### Crystals of space group Cm: band gaps

This table holds calculated band gaps for 18 crystals of space group Cm. The method was RPBE, run in GPAW 26.7.0. The calculations used structures already relaxed with a different method, PBE. One column is different: the mean atomic mass is taken from the formula, not from the calculations.

```
crystal      band gap (eV)  mean atomic mass (u)
SiGe2PbS5            0.673                 60.09
ZnAlGa3CdO8          1.227                 38.71
Si3Ge5               0.259                 55.93
Ge2Sb2Te5            0.000                114.09
Ni8Si7Ge             0.000                 46.17
Ge5Sn3               0.000                 89.91
Si2Ge                0.660                 42.93
Al5In3N8             1.708                 36.96
MgZnH3F              1.967                 18.62
Ge5Pb3               0.000                123.09
Hg4Se3S              0.000                133.92
Ga3As2N              0.000                 62.17
Mg2Zn2H5F3           2.554                 20.12
HfTi3O8              1.959                 37.51
GaAlN2               2.872                 31.18
Al2GaAsP2            1.682                 43.43
Li6La2SeC2S          1.704                 37.88
Ge2Bi2Te5            0.213                133.47
```

Compare the band gap with the mean atomic mass. In most cases the crystal whose band gap is larger has the lower mean atomic mass. Compare Ge2Bi2Te5 and Ni8Si7Ge. Ge2Bi2Te5 has the larger band gap, 0.213 eV against 0.000 eV. But its mean atomic mass, 133.47 u, is higher than the 46.17 u of Ni8Si7Ge. Take the averages. The 8 crystals that contain germanium come to 0.226 eV in band gap, and the rest to 1.567 eV.